### Computed elastic constant C13, Young's modulus and Poisson's ratio of crystals that contain carbon

This file holds elastic constant C13, Young's modulus and Poisson's ratio for 12 crystals that contain carbon. The values come from PET-OMAD-S calculations run in UPET.

\begin{tabular}{lrrrr}
\hline
crystal & structure & C13 (GPa) & Young's modulus (GPa) & Poisson's ratio \\
\hline
NbSnC2 & R3m & 102.9 & 130.6 & 0.362 \\
TaNb2VC4 & I-4m2 & 137.4 & 384.0 & 0.278 \\
ZrMoCN & P4/mmm & 95.5 & 349.6 & 0.271 \\
ZrTaWC3 & P3m1 & 213.1 & 412.0 & 0.266 \\
Nb3VSiC3 & P3m1 & 175.8 & 319.5 & 0.265 \\
GePbC2 & P-4m2 & 91.2 & 197.3 & 0.252 \\
Hf5CN4 & I4/m & 108.2 & 410.4 & 0.239 \\
Ti3CN2 & P-3m1 & 164.6 & 431.1 & 0.228 \\
Si5GeSnC5 & R3 & 71.3 & 279.6 & 0.221 \\
ZrTiC2 & P-6m2 & 137.7 & 372.3 & 0.217 \\
Hf2TiC2N & P3m1 & 136.7 & 418.1 & 0.209 \\
CO2 & P4\_32\_12 & 61.1 & 311.7 & 0.108 \\
\hline
\end{tabular}

The elastic constant C13 does not follow the Poisson's ratio in any clear way in these data. A similar Poisson's ratio does not mean a similar elastic constant C13. ZrMoCN and ZrTaWC3 have 0.271 and 0.266, but 95.5 GPa and 213.1 GPa.